For 6 films that contain palladium, we compute the net spin moment per atom and mean nearest-neighbour distance with LDA, using SIESTA, and collect the results in the table below.

| crystal | crystal structure | film | net moment per atom (μB) | mean nearest-neighbour distance (Å) |
|---|---|---|---|---|
| NiPd(11-20) | R-3m | 8.0 Å | 0.548 | 2.4601 |
| Ni3PdPt(100) | – | 8 Å, Pd at the surface | 0.570 | 2.4421 |
| CoNiPd2(110) | Pmmm | 8.5 Å | 0.797 | 2.4625 |
| Co3Pd2(0001) | – | 10 Å, Pd at the surface | 1.069 | 2.4205 |
| FeNiPd(010) | Imm2 | 3.5 Å | 1.396 | 2.3754 |
| Fe2PdPt(110) | Pmmm | 8.7 Å | 1.636 | 2.5681 |

The largest net spin moment per atom we find is that of Fe2PdPt(110), 1.636 μB, and the smallest net spin moment per atom is that of NiPd(11-20), 0.548 μB. We find no clear connection between the mean nearest-neighbour distance and the net spin moment per atom of these crystals.